Fermi velocity and mean nearest-neighbour distance for a set of elemental crystals

We calculate the Fermi velocity and mean nearest-neighbour distance of 7 elemental crystals. We use SCAN and run the calculations in VASP. The table below shows the results.

```
crystal,mean Fermi velocity (×10⁵ m/s),mean nearest-neighbour distance (Å)
Ni (hcp),3.619,2.43
Mn (fcc),4.352,2.44
Ru (Fmm2),6.177,2.58
Al (P6/mmm),13.587,2.69
Al (bcc),16.704,2.79
Au (fcc),13.906,2.89
Sn (I4/mmm),15.739,3.28
```

The mean nearest-neighbour distance and the Fermi velocity tend to rise together. A larger mean nearest-neighbour distance usually goes with a higher Fermi velocity. An exception is Au against Al (bcc). Its mean nearest-neighbour distance is larger (2.89 Å against 2.79 Å), yet its Fermi velocity is lower (13.906 ×10⁵ m/s against 16.704 ×10⁵ m/s). At the top of the mean nearest-neighbour distance scale stands Sn, with 3.28 Å. At the bottom stands Ni, with 2.43 Å.